# Ionisation energy, band gap and electron affinity of films that contain oxygen

Calculated values of ionisation energy, band gap and electron affinity are given below for 12 films that contain oxygen. All were obtained with PBE+D3(BJ) using CP2K 2026.2. Structural relaxation was carried out in advance with PBEsol.

| crystal | crystal structure | film | ionisation energy (eV) | band gap (eV) | electron affinity (eV) |
|---|---|---|---|---|---|
| SiO2(0001) | P3_221 | 7.3 Å | 8.551 | 3.6 | 4.94 |
| SnSiO4(100) | I-4 | 7.9 Å | 8.510 | 3.1 | 5.44 |
| Al2O3(001) | C2/m | 16.4 Å | 6.772 | 2.9 | 3.89 |
| AlGaO3(11-20) | R3c | 9.8 Å | 7.171 | 2.3 | 4.91 |
| In2Si2O7(110) | C2/m | 5.2 Å | 7.383 | 2.1 | 5.32 |
| KSbO2(001) | C2/c | 9.2 Å | 4.391 | 2.0 | 2.44 |
| La2SeO2(11-20) | P-3m1 | 6.1 Å | 3.825 | 1.9 | 1.89 |
| Al2GaInO6(10-10) | P-3m1 | 8.2 Å | 6.158 | 1.7 | 4.45 |
| GaAuO3(010) | Cc | 12.5 Å | 6.349 | 1.4 | 4.99 |
| K2HgO2(100) | I4/mmm | 7.8 Å | 2.781 | 1.3 | 1.50 |
| MgO(110) | rock salt | 4.5 Å | 4.515 | 1.2 | 3.29 |
| Mg2ZnCdO4(11-20) | R-3m | 7.7 Å | 4.637 | 0.5 | 4.17 |

Among the crystals listed, SnSiO4(100) has the largest electron affinity, at 5.44 eV, and K2HgO2(100) the smallest, at 1.50 eV. Where the electron affinity is larger, the ionisation energy is, as a rule, higher too.

This tendency is not followed by In2Si2O7(110) and SiO2(0001). Although In2Si2O7(110) has the larger electron affinity (5.32 eV against 4.94 eV), its ionisation energy is lower (7.383 eV against 8.551 eV). The 3 crystals that contain silicon have a mean electron affinity of 5.23 eV, the others one of 3.50 eV.